Results for crystals of space group P-6: density, formation energy and volume per atom

For each of 11 crystals of space group P-6, the table gives the density, formation energy and volume per atom as calculated with LAK in VASP 6.6.1.

```
crystal   density (g/cm³)  formation energy (eV/atom)  volume per atom (Å³)
NbMo2N3              7.95                      -0.627                  11.4
LaYH6O6              4.07                      -2.161                   9.6
YInH6O6              4.20                      -1.744                   8.6
Ta2VN3              11.45                      -1.178                  11.0
NbV2N3               6.31                      -1.164                  10.4
HfWN2               13.76                      -1.064                  11.8
Zr6FeTeS             6.86                      -0.491                  20.5
LuYH6O6              5.07                      -2.146                   8.6
YScH6O6              3.40                      -2.088                   8.2
Ta2NbN3             11.72                      -1.296                  11.7
Zr2NbN3              6.83                      -1.439                  12.9
```

At the top of the density range is HfWN2 with 13.76 g/cm³, and at the bottom is YScH6O6 with 3.40 g/cm³. Where the volume per atom is larger, the density is mostly higher too. Zr6FeTeS does not follow this: its volume per atom is larger than that of Ta2NbN3 (20.5 Å³ against 11.7 Å³), yet its density is lower (6.86 g/cm³ against 11.72 g/cm³). The same kind of exception appears when I compare Zr2NbN3 with Ta2VN3. The volume per atom of Zr2NbN3 is 12.9 Å³ and that of Ta2VN3 is 11.0 Å³, so Zr2NbN3 has the larger volume per atom. Even so, the density of Zr2NbN3 (6.83 g/cm³) is lower than that of Ta2VN3 (11.45 g/cm³). Mean atomic mass in u, divided by volume per atom in Å³ and multiplied by 1.6605, gives the density in g/cm³. I split the table into the 4 crystals that contain oxygen and the others. The mean density is 4.19 g/cm³ in the first group and 9.27 g/cm³ in the second.